# Density of states near the Fermi level and Fermi velocity of crystals with the half-Heusler structure

Calculations with r2SCAN+rVV10 in VASP 6.6.1 were carried out for 8 crystals with the half-Heusler structure, and the resulting density of states near the Fermi level and Fermi velocity are collected in the table. The crystal structures had been relaxed beforehand with PBEsol, a different method from the one used here. Unlike the other columns, the mean atomic mass is taken from the formula rather than from the calculations.

```
crystal,DOS within 0.2 eV of the Fermi level (states/eV per atom),mean atomic mass (u),mean Fermi velocity (×10⁵ m/s)
PdPtSi,0.438,109.86,6.70
AlCuPt,0.386,95.20,9.37
CoPtGe,0.484,108.88,5.96
CuPtIr,1.776,150.28,2.47
PtIrGe,0.298,153.31,10.35
CoCuPt,1.020,105.85,2.84
GaCuPt,0.394,109.45,9.60
NiCuPt,1.060,105.77,2.26
```

The highest Fermi velocity in the table is found for PtIrGe (10.35 ×10⁵ m/s), and the lowest Fermi velocity for NiCuPt (2.26 ×10⁵ m/s). Fermi velocity and density of states near the Fermi level run roughly against each other: the crystals with a higher Fermi velocity mostly have a lower density of states near the Fermi level. A counterexample is given by CuPtIr and NiCuPt. Although CuPtIr has the higher Fermi velocity (2.47 ×10⁵ m/s against 2.26 ×10⁵ m/s), a higher density of states near the Fermi level is obtained for it (1.776 states/eV per atom against 1.060 states/eV per atom).